### Calculated minimum direct gap and ionisation energy of films with (010) faces

We calculated the minimum direct gap and ionisation energy of 15 films with (010) faces with HSE06@PBE as implemented in GPAW 26.7.0, and the table that follows reports the values obtained. As a preliminary step, the crystal structures had been relaxed with PBEsol, and these structures were then used unchanged.

| crystal | crystal structure | film | minimum direct gap (eV) | ionisation energy (eV) |
|---|---|---|---|---|
| ZnSiS3(010) | Cc | 22.2 Å | 3.1 | 6.68 |
| Ga4Sb2AsP(010) | Cm | 4.1 Å | 2.1 | 5.39 |
| GaAgTeSe(010) | Cc | 12.9 Å | 1.9 | 5.83 |
| AlGaInN3(010) | Cm | 8.1 Å | 2.4 | 6.26 |
| PbF2(010) | Pnma | 5.8 Å | 5.7 | 7.19 |
| AlGa2In3As3P3(010) | Cm | 12.2 Å | 1.8 | 5.38 |
| SnSiO4(010) | P2_1/c | 9.1 Å | 3.7 | 9.19 |
| LiBeBO3(010) | P-1 | 7.9 Å | 6.4 | 7.47 |
| HfSnO4(010) | Cmmm | 13.7 Å | 3.7 | 8.72 |
| Si5Ge(010) | Imm2 | 11.6 Å, H-capped | 1.6 | 4.92 |
| AlGaInP3(010) | Imm2 | 4.0 Å | 2.5 | 5.96 |
| MgCd3S4(010) | P2_1/m | 7.6 Å | 1.5 | 5.81 |
| PbSO3(010) | P2_1/m | 10.6 Å | 4.2 | 6.92 |
| GeSnN2(010) | Ima2 | 11.5 Å | 1.6 | 4.77 |
| MgZn2O3(010) | Imm2 | 19.4 Å | 3.3 | 7.67 |

The calculated ionisation energy reaches its largest value for SnSiO4(010), namely 9.19 eV, and its smallest for GeSnN2(010), namely 4.77 eV. A general tendency emerges from the data, in that a larger minimum direct gap is usually found in crystals with a higher ionisation energy.

One pair that departs from this trend is SnSiO4(010) and LiBeBO3(010). Although the ionisation energy of SnSiO4(010) is higher (9.19 eV compared with 7.47 eV), its minimum direct gap of 3.7 eV is smaller than the 6.4 eV found for LiBeBO3(010). The mean ionisation energy amounts to 7.99 eV among the 5 crystals that contain oxygen and to 5.82 eV among the remaining ones.